Minimum direct gap and electron affinity of films that contain nitrogen

The table lists the minimum direct gap and electron affinity of 11 films that contain nitrogen, calculated with RPBE in SIESTA. Relaxation of the structures was done earlier with PBE, not with the method used here.

| crystal | crystal structure | film | minimum direct gap (eV) | electron affinity (eV) |
|---|---|---|---|---|
| InN(10-10) | wurtzite | 9.3 Å | 0.49 | 4.414 |
| Ba3SbN(11-20) | P6_3/mmc | 11.4 Å | 0.69 | 0.543 |
| SiGeN2O(010) | Cm | 4.5 Å | 0.73 | 5.385 |
| GaInN2(110) | I-42d | 5.1 Å | 0.77 | 4.158 |
| Sc2AlN3(001) | I4/mmm | 6.5 Å | 0.80 | 1.816 |
| In5As2P2N(11-20) | R3m | 8.3 Å | 0.86 | 4.083 |
| GeSnN2(010) | Ima2 | 3.9 Å | 1.21 | 3.690 |
| AlGaPN(11-20) | P3m1 | 5.3 Å | 1.28 | 4.085 |
| ZnSiN2(11-20) | P3m1 | 6.2 Å | 1.39 | 3.736 |
| Ge2N2O(010) | Cmc2_1 | 11.7 Å | 1.72 | 4.696 |
| Si2N2O(110) | Cmc2_1 | 9.4 Å | 3.79 | 2.957 |

In this table, electron affinity and minimum direct gap show no clear relation. SiGeN2O(010) has the largest electron affinity in the table, 5.385 eV, and Ba3SbN(11-20) the smallest electron affinity, 0.543 eV.